Table of band gaps, calculated with PBE0@PBE in GPAW, covering 8 crystals that contain aluminium. Geometries: taken from a prior relaxation with PBE. Unlike the other columns, the mean atomic mass follows from the formula alone.

| crystal | band gap (eV) | mean atomic mass (u) |
|---|---|---|
| AlH3O3 (P2_12_12_1) | 8.36 | 11.14 |
| AlF3 (R-3c) | 10.70 | 20.99 |
| AlGaB2N4 (P3m1) | 5.58 | 21.79 |
| GaAlP2 (P-4m2) | 2.94 | 39.66 |
| Al2BiAsO6 (Pm) | 5.26 | 43.39 |
| Rb2Al2Sb2O7 (P-3m1) | 5.42 | 44.65 |
| GaAlAs2 (Ima2) | 2.07 | 61.64 |
| Al2SbAs (R3m) | 1.58 | 62.66 |

The mean atomic mass broadly runs against the band gap: a larger band gap usually comes with a lower mean atomic mass. The trend fails for Rb2Al2Sb2O7 and GaAlP2. Although the band gap of Rb2Al2Sb2O7 is larger (5.42 eV, against 2.94 eV), its mean atomic mass is higher, at 44.65 u against 39.66 u. Of all entries, AlF3 shows the largest band gap (10.70 eV) and Al2SbAs the smallest (1.58 eV).